# Calculated bulk modulus, longitudinal speed of sound, Poisson's ratio and density for crystals that contain sulfur

The table lists bulk modulus, longitudinal speed of sound, Poisson's ratio and density for 8 crystals that contain sulfur, calculated with Stillinger-Weber in LAMMPS 22 Jul 2025.

```
crystal       structure  bulk modulus (GPa)  longitudinal speed of sound (km/s)  Poisson's ratio  density (g/cm³)
Hg4Te2SeS            Cm               48.51                                 2.9             0.35            8.105
Hg2SeS           Pmn2_1               59.49                                 3.3             0.34            8.004
Hg2SeS           Pmc2_1               59.33                                 3.3             0.34            8.001
HgS            wurtzite               68.59                                 3.6             0.34            7.687
Cd3Hg3Te4S2          Pm               48.06                                 3.3             0.32            6.841
Zn4Te2SeS          Amm2               82.16                                 4.9             0.32            5.231
Zn4Te2SeS         P-42m               82.11                                 4.9             0.32            5.228
Zn2Cd2TeSeS2       Fmm2               65.79                                 4.6             0.29            5.178
```

The data show a tendency for a higher longitudinal speed of sound to go with a higher bulk modulus. Compare Cd3Hg3Te4S2 (longitudinal speed of sound 3.3 km/s, bulk modulus 48.06 GPa) with Hg4Te2SeS (longitudinal speed of sound 2.9 km/s, bulk modulus 48.51 GPa). Here the crystal with the higher longitudinal speed of sound has the lower bulk modulus.